This table gathers the electron affinity, minimum direct gap and ionisation energy of 15 films with (100) faces that contain arsenic, all computed at the PBE level with VASP.

\begin{tabular}{lrrrrr}
\hline
crystal & crystal structure & film & electron affinity (eV) & minimum direct gap (eV) & ionisation energy (eV) \\
\hline
Na3AsSe4(100) & P-42\_1c & 14.8 Å & 4.7 & 0.80 & 5.53 \\
Al3Ga2As2P3(100) & Imm2 & 7.9 Å & 4.1 & 1.32 & 5.44 \\
Al5As2P3(100) & Imm2 & 5.9 Å & 5.1 & 0.55 & 5.44 \\
Al3As2P(100) & I-4m2 & 6.0 Å & 5.1 & 0.56 & 5.42 \\
In2AsP(100) & Pmn2\_1 & 4.3 Å & 3.6 & 1.69 & 5.25 \\
Al5AsP4(100) & I-4 & 8.8 Å & 4.6 & 0.90 & 5.24 \\
GaIn2AsP2(100) & Imm2 & 8.3 Å & 3.9 & 1.23 & 5.18 \\
Al9As2PN6(100) & – & 10 Å, P at the surface & 3.8 & 1.36 & 5.17 \\
Ga2InAsP2(100) & Imm2 & 6.1 Å & 4.6 & 0.97 & 5.15 \\
GaIn2As3(100) & Imm2 & 4.3 Å & 3.6 & 1.61 & 5.13 \\
AlGa2Sb2As(100) & Imm2 & 4.3 Å & 4.1 & 0.81 & 4.91 \\
GaInAs2(100) & C2 & 21.1 Å & 4.5 & 0.37 & 4.85 \\
As2Te3(100) & C2/m & 7.0 Å & 4.2 & 0.76 & 4.81 \\
In5Sb3As2(100) & I-4m2 & 6.9 Å & 4.3 & 0.46 & 4.60 \\
AlGa4As5(100) & I-4 & 18.2 Å & 3.6 & 0.95 & 4.41 \\
\hline
\end{tabular}

Crystals with a larger electron affinity tend, on the whole, to have a smaller minimum direct gap. One departure from the rule concerns Na3AsSe4(100) and In5Sb3As2(100). Although Na3AsSe4(100) has the larger electron affinity (4.7 eV, compared with 4.3 eV), its minimum direct gap of 0.80 eV is larger than the 0.46 eV of In5Sb3As2(100). Also at odds with the trend are Ga2InAsP2(100) and As2Te3(100). The electron affinity of Ga2InAsP2(100), 4.6 eV, is larger than that of As2Te3(100), 4.2 eV, whereas the minimum direct gap of Ga2InAsP2(100), 0.97 eV, is larger than the 0.76 eV found for As2Te3(100).